Calculations with PBEsol in VASP 6.6.1 supply the degree of spin polarisation near the Fermi level and density of 14 crystals that contain europium, which the following table sets side by side. One column, the mean atomic mass, stands apart: the formula determines it, not the calculations.

| crystal | degree of spin polarisation (%) | mean atomic mass (u) | density (g/cm³) |
|---|---|---|---|
| EuAl2Si2 (P-3m1) | 85.8 | 52.42 | 4.232 |
| Li2Eu (cubic Laves) | 49.7 | 55.28 | 3.455 |
| Eu2CuO4 (I4/mmm) | 92.3 | 61.64 | 8.112 |
| EuMn2P2 (P-3m1) | 39.5 | 64.76 | 6.582 |
| BaEuNi4P4 (C2/m) | 17.2 | 64.80 | 6.527 |
| Eu2O3 (P-3m1) | 100.0 | 70.38 | 8.329 |
| EuO (rock salt) | 90.7 | 83.98 | 9.131 |
| EuCd2P2 (P-3m1) | 96.0 | 87.75 | 6.617 |
| EuS (rock salt) | 92.2 | 92.01 | 6.554 |
| EuRh2As2 (I4/mmm) | 22.9 | 101.52 | 9.395 |
| Eu2AlPd2 (Fdd2) | 72.3 | 108.75 | 8.243 |
| EuSn3 (Cu3Au type) | 29.4 | 127.02 | 8.248 |
| Eu3Ga (Fm-3m) | 68.3 | 131.40 | 8.011 |
| EuAu5 (P6/mmm) | 73.2 | 189.47 | 15.510 |

We find no obvious pattern linking the mean atomic mass to the degree of spin polarisation near the Fermi level across the table. No crystal here has a degree of spin polarisation near the Fermi level above that of Eu2O3, 100.0 %, and none falls below that of BaEuNi4P4, 17.2 %. On average, the degree of spin polarisation near the Fermi level comes to 94.3 % for the 3 crystals that contain oxygen and to 58.8 % for the rest.